Crystals of space group I4/mmm that contain iridium: Fermi velocity and mean nearest-neighbour distance

For 6 crystals of space group I4/mmm that contain iridium, the table gives Fermi velocity and mean nearest-neighbour distance. The values come from PBEsol calculations that I run in the unnamed code.

| crystal | mean Fermi velocity (×10⁵ m/s) | mean nearest-neighbour distance (Å) |
|---|---|---|
| TiIr3 | 3.864 | 2.71 |
| Ir | 6.589 | 2.64 |
| Ta2CuIr | 4.494 | 2.77 |
| VIr3 | 4.177 | 2.68 |
| Cu2Ir | 3.774 | 2.55 |
| PtRhIr2 | 4.509 | 2.71 |

The mean nearest-neighbour distance is largest for Ta2CuIr, at 2.77 Å, and smallest for Cu2Ir, at 2.55 Å. I see no clear relation between the Fermi velocity and the mean nearest-neighbour distance in this table.